Calculations with r2SCAN+rVV10, run in the unnamed plane-wave code, gave the mean nearest-neighbour distance, formation energy and density of states near the Fermi level of 15 crystals of space group P-62m, which are listed in the table. No calculation was needed for the mean atomic mass, which followed from the formula.

```
crystal  mean nearest-neighbour distance (Å)  formation energy (eV/atom)  mean atomic mass (u)  DOS within 0.2 eV of the Fermi level (states/eV per atom)
Ni2Si                                  2.316                      -0.540                 48.49                                                       0.32
TiCoSi                                 2.393                      -0.758                 44.96                                                       0.64
TiNiSi                                 2.407                      -0.842                 44.88                                                       0.58
Pd2Si                                  2.456                      -0.701                 80.31                                                       0.19
TiPdSi                                 2.502                      -0.852                 60.79                                                       0.51
TiRuGe                                 2.524                      -0.692                 73.86                                                       0.56
TiPdGe                                 2.555                      -0.732                 75.64                                                       0.48
NiRu2                                  2.567                       0.137                 86.94                                                       1.11
TiNbSi                                 2.574                      -0.742                 56.29                                                       0.74
ScPdSi                                 2.600                      -1.029                 59.82                                                       0.52
PtRu2                                  2.673                       0.064                132.41                                                       1.16
Ti5V                                   2.795                       0.078                 48.38                                                       1.36
Ti5Ta                                  2.885                       0.061                 70.05                                                       1.34
Ti5Nb                                  2.891                       0.060                 55.37                                                       1.35
ZrTi5                                  2.902                       0.027                 55.09                                                       0.99
```

Crystals with a higher density of states near the Fermi level mostly had a higher formation energy as well. Against this tendency, TiCoSi had a higher density of states near the Fermi level than Ni2Si (0.64 states/eV per atom against 0.32 states/eV per atom) but a formation energy that was lower (-0.758 eV/atom against -0.540 eV/atom). Along Ti5V 0.078 eV/atom, Ti5Nb 0.060 eV/atom, Ti5Ta 0.061 eV/atom, where only one element changed, going down its group, the formation energy showed no steady rise or fall.